Here we look at 8 crystals that contain sodium. For each one the table gives formation energy, mean nearest-neighbour distance and band gap, calculated with PBEsol using Quantum ESPRESSO.

\begin{tabular}{lrrr}
\hline
crystal & formation energy (eV/atom) & mean nearest-neighbour distance (Å) & band gap (eV) \\
\hline
NaCdO2 (R-3m) & -0.97 & 2.30 & 0.000 \\
K2Na2Cl2O (I4/mmm) & -1.51 & 2.42 & 1.174 \\
NaHfCu3Se4 (P-43m) & -0.63 & 2.51 & 1.201 \\
Na5BrCl4 (R-3m) & -1.82 & 2.83 & 4.138 \\
Na12Zn2SeS7 (P3m1) & -1.05 & 2.60 & 1.988 \\
NaTaS3 (Amm2) & -0.90 & 2.42 & 0.000 \\
NaMgF3 (Pnma) & -3.24 & 2.05 & 6.878 \\
NaZnHI2 (Pmmm) & -0.59 & 2.56 & 0.409 \\
\hline
\end{tabular}

Knowing the band gap of a crystal here tells us little about its mean nearest-neighbour distance. The two are not clearly related.